The table below lists the mean nearest-neighbour distance and band gap of 13 films that contain oxygen, all calculated with r2SCAN in VASP.

| crystal | crystal structure | film | mean nearest-neighbour distance (Å) | band gap (eV) |
|---|---|---|---|---|
| HfSiO4(100) | P-42_1m | 9.0 Å | 1.73 | 5.2 |
| Sr2PdO3(001) | Immm | 12.7 Å | 2.19 | 0.6 |
| La2O3(10-11) | P-3m1 | 8.9 Å | 2.29 | 1.6 |
| BaO2(001) | I4/mmm | 10.1 Å | 1.89 | 2.9 |
| BSbO4(100) | I-4 | 9.6 Å | 1.52 | 3.2 |
| Ag3O4(010) | P2_1/c | 13.8 Å | 2.02 | 0.0 |
| LaCO(010) | C2/m | 7.9 Å | 1.94 | 3.2 |
| GeSnO4(100) | I-4m2 | 7.8 Å | 1.88 | 2.1 |
| CaMoO4(001) | I4_1/a | 8.5 Å | 1.88 | 3.8 |
| IrRuO4(010) | Cmmm | 12.6 Å | 1.94 | 0.0 |
| SnSiO4(010) | P2_12_12 | 9.8 Å | 1.76 | 2.5 |
| Ag2O(111) | Pn-3m | 10.9 Å | 2.06 | 0.6 |
| SnO2(100) | rutile | 4.8 Å | 2.01 | 2.3 |

As a rule of thumb for this table, the mean nearest-neighbour distance is smaller in crystals whose band gap is larger. La2O3(10-11) and IrRuO4(010) go against this. Although La2O3(10-11) has the larger band gap of the two, 1.6 eV against 0.0 eV, its mean nearest-neighbour distance is larger, 2.29 Å against 1.94 Å.